The table lists 10 point defects in crystals that contain hafnium with their outward shift of the neighbours, maximum shift of a host atom, density of states near the Fermi level and defect formation energy. Every value comes from my PBEsol calculations in VASP 6.6.1.

```json
[
  {"crystal": "Zr2Hf2C3N", "crystal structure": "R3m", "defect": "C-on-N antisite, cell of 32 atoms", "mean outward shift of neighbours (Å)": -0.01, "max. shift of a host atom (Å)": 0.02, "DOS within 0.4 eV of the Fermi level (states/eV per atom)": 0.16, "defect formation energy (eV)": 2.075},
  {"crystal": "HfTaC2", "crystal structure": "P4/mmm", "defect": "C vacancy (next to 4 Hf and 2 Ta), cell of 31 atoms", "mean outward shift of neighbours (Å)": 0.08, "max. shift of a host atom (Å)": 0.14, "DOS within 0.4 eV of the Fermi level (states/eV per atom)": 0.26, "defect formation energy (eV)": 1.276},
  {"crystal": "ZrHfC2", "crystal structure": "P4/mmm", "defect": "Hf vacancy, cell of 31 atoms", "mean outward shift of neighbours (Å)": 0.11, "max. shift of a host atom (Å)": 0.11, "DOS within 0.4 eV of the Fermi level (states/eV per atom)": 0.26, "defect formation energy (eV)": 9.548},
  {"crystal": "Hf3CN2", "crystal structure": "C2/m", "defect": "N-on-C antisite, cell of 24 atoms", "mean outward shift of neighbours (Å)": 0.01, "max. shift of a host atom (Å)": 0.02, "DOS within 0.4 eV of the Fermi level (states/eV per atom)": 0.27, "defect formation energy (eV)": -1.692},
  {"crystal": "Hf2Ti2CN3", "crystal structure": "R-3m", "defect": "N vacancy (next to 3 Hf and 3 Ti), cell of 31 atoms", "mean outward shift of neighbours (Å)": 0.05, "max. shift of a host atom (Å)": 0.08, "DOS within 0.4 eV of the Fermi level (states/eV per atom)": 0.30, "defect formation energy (eV)": 3.176},
  {"crystal": "ZrHfN2", "crystal structure": "P-3m1", "defect": "N vacancy (next to 6 Hf), cell of 31 atoms", "mean outward shift of neighbours (Å)": 0.04, "max. shift of a host atom (Å)": 0.07, "DOS within 0.4 eV of the Fermi level (states/eV per atom)": 0.30, "defect formation energy (eV)": 3.793},
  {"crystal": "CaHfAs2", "crystal structure": "R-3m", "defect": "Hf vacancy, −0.5% biaxial strain in the (0001) plane, cell of 27 atoms", "mean outward shift of neighbours (Å)": -0.03, "max. shift of a host atom (Å)": 0.07, "DOS within 0.4 eV of the Fermi level (states/eV per atom)": 0.38, "defect formation energy (eV)": 5.542},
  {"crystal": "HfTi3N4", "crystal structure": "Cmmm", "defect": "N vacancy (next to 1 Hf and 5 Ti), cell of 31 atoms", "mean outward shift of neighbours (Å)": 0.08, "max. shift of a host atom (Å)": 0.10, "DOS within 0.4 eV of the Fermi level (states/eV per atom)": 0.40, "defect formation energy (eV)": 2.920},
  {"crystal": "Zr3Hf3Al2N2", "crystal structure": "Amm2", "defect": "Hf-on-Zr antisite (14-fold site), cell of 30 atoms", "mean outward shift of neighbours (Å)": -0.02, "max. shift of a host atom (Å)": 0.02, "DOS within 0.4 eV of the Fermi level (states/eV per atom)": 0.53, "defect formation energy (eV)": 0.046},
  {"crystal": "HfZn2", "crystal structure": "cubic Laves", "defect": "Zn vacancy, cell of 23 atoms", "mean outward shift of neighbours (Å)": -0.07, "max. shift of a host atom (Å)": 0.08, "DOS within 0.4 eV of the Fermi level (states/eV per atom)": 0.95, "defect formation energy (eV)": 1.523}
]
```

The 6 crystals that contain nitrogen have a mean maximum shift of a host atom of 0.05 Å. For the others it is 0.10 Å. Where the outward shift of the neighbours is larger, the maximum shift of a host atom is mostly larger as well.

I'd point out the N-on-C antisite in Hf3CN2 and the Zn vacancy in HfZn2 as a counterexample. The N-on-C antisite in Hf3CN2 has an outward shift of the neighbours of 0.01 Å and the Zn vacancy in HfZn2 one of -0.07 Å, while their maximum shifts of a host atom are 0.02 Å and 0.08 Å, so the maximum shift of a host atom of the N-on-C antisite in Hf3CN2 is smaller. The same happens with the C-on-N antisite in Zr2Hf2C3N and the Hf vacancy in CaHfAs2. The outward shift of the neighbours is -0.01 Å for the C-on-N antisite in Zr2Hf2C3N and -0.03 Å for the Hf vacancy in CaHfAs2, so the outward shift of the neighbours of the C-on-N antisite in Zr2Hf2C3N is larger, and still the maximum shift of a host atom of the C-on-N antisite in Zr2Hf2C3N (0.02 Å) is smaller than that of the Hf vacancy in CaHfAs2 (0.07 Å). The defect energies assume neutral defects and atoms exchanged with the pure elements.